Listed here are 9 films with (110) faces with their work function and density of states near the Fermi level. All values were calculated with PBE+D3(BJ) in VASP. Structural relaxation preceded the calculations and was done with PBEsol.

| crystal | crystal structure | film | work function (eV) | DOS within 0.2 eV of the Fermi level (states/eV per atom) |
|---|---|---|---|---|
| Si2GeC(110) | Pmn2_1 | 9.2 Å | 4.3 | 0.234 |
| Cu7Sb2(110) | – | 11 Å, Sb at the surface | 4.0 | 0.305 |
| Au(110) | bcc | 6.9 Å | 5.2 | 0.296 |
| LiZn(110) | CsCl type | 4.3 Å | 3.0 | 0.565 |
| Cu7Ag2(110) | – | 11 Å, Ag at the surface | 4.1 | 0.291 |
| BaCaSi4(110) | C222_1 | 19.5 Å | 2.7 | 0.264 |
| Li2ZnGe(110) | F-43m | 10.8 Å | 3.3 | 0.151 |
| ZnCu(110) | CsCl type | 10.3 Å | 4.7 | 0.304 |
| Cu(110) | fcc | 18.9 Å | 4.3 | 0.292 |

For density of states near the Fermi level, the extremes are LiZn(110) with 0.565 states/eV per atom and Li2ZnGe(110) with 0.151 states/eV per atom. In this set of crystals, the density of states near the Fermi level does not follow the work function in any clear way.